### Crystals that contain lead: electronic permittivity and minimum direct gap

I ran PBEsol calculations in VASP 6.6.1 on 8 crystals that contain lead to get their electronic permittivity and minimum direct gap. The table gives the results. The column with mean atomic mass is taken from the formula, not from any calculation.

| crystal | structure | electronic relative permittivity | mean atomic mass (u) | minimum direct gap (eV) |
|---|---|---|---|---|
| CdPb2Te2Se | P3m1 | 9.240 | 143.5 | 1.296 |
| TiPb2O4 | I4/mmm | 8.601 | 75.2 | 1.377 |
| Si4GePbN8 | F-43m | 6.740 | 36.0 | 1.945 |
| PbBiClO2 | Cmcm | 5.968 | 96.7 | 1.971 |
| Mg3PbSe2S2 | Cmmm | 8.298 | 62.8 | 2.036 |
| Ca2TiPbO6 | Fm-3m | 5.502 | 43.1 | 2.272 |
| SrHfTiPbO6 | Pmm2 | 5.720 | 61.7 | 2.817 |
| PbZrO3 | R3m | 6.018 | 69.3 | 3.008 |

There is a tendency for the minimum direct gap to be smaller in crystals whose electronic permittivity is higher, but it does not hold for every pair. An exception I find is PbZrO3, whose electronic permittivity (6.018) is higher than that of Ca2TiPbO6 (5.502) while its minimum direct gap (3.008 eV) is larger than that of Ca2TiPbO6 (2.272 eV). PbZrO3 has the largest minimum direct gap in the table, 3.008 eV, and CdPb2Te2Se the smallest, 1.296 eV. I get a mean minimum direct gap of 2.289 eV for the 5 crystals that contain oxygen and 1.759 eV for the remaining ones.